Calculated maximum atomic spin moment and maximum gap near the Fermi level for point defects in crystals that contain oxygen

This entry collects maximum atomic spin moment and maximum gap near the Fermi level of 9 point defects in crystals that contain oxygen. We calculated everything with AM05, using SIESTA 5.4.2.

| crystal | crystal structure | defect | max. spin moment of an atom (μB) | max. gap near the Fermi level (eV) |
|---|---|---|---|---|
| K2PO3F | Pnma | K vacancy (7-fold site), cell of 27 atoms | 0.11 | 4.95 |
| SiO2 | I-4m2 | 20% Bi | 0.23 | 3.84 |
| Ba3Nb2O8 | R-3m | Hf-doped, cell of 26 atoms | 0.26 | 4.36 |
| Li6BrClO2 | P4/mmm | Li vacancy (2-fold site), cell of 29 atoms | 0.31 | 4.65 |
| TiSiO4 | P2 | Ti vacancy (site 2 of 3), cell of 35 atoms | 0.48 | 1.97 |
| HfO2 | P4_2/nmc | Ta-doped, −2% biaxial strain in the (001) plane, cell of 24 atoms | 0.67 | 3.96 |
| SnO2 | I-42d | Sn vacancy, cell of 23 atoms | 1.02 | 1.00 |
| ZnO | zinc blende | Pd-doped, cell of 32 atoms | 1.15 | 0.40 |
| Li3CrO4 | Pmn2_1 | 6.25% F | 1.66 | 2.56 |

Roughly speaking, maximum atomic spin moment runs against maximum gap near the Fermi level: a larger maximum gap near the Fermi level mostly goes with a smaller maximum atomic spin moment. The Li vacancy in Li6BrClO2 and SiO2 with 20% Bi don't fit this. The maximum gap near the Fermi level of the Li vacancy in Li6BrClO2 is larger (4.65 eV vs. 3.84 eV), but its maximum atomic spin moment of 0.31 μB is larger than the 0.23 μB of SiO2 with 20% Bi. Li3CrO4 with 6.25% F also goes against the trend when compared with the Sn vacancy in SnO2. It has the larger maximum gap near the Fermi level, 2.56 eV to 1.00 eV, and still its maximum atomic spin moment of 1.66 μB is larger than the 1.02 μB found for the Sn vacancy in SnO2. The K vacancy in K2PO3F comes out with the largest maximum gap near the Fermi level, 4.95 eV. The smallest maximum gap near the Fermi level belongs to Pd-doped ZnO, at 0.40 eV.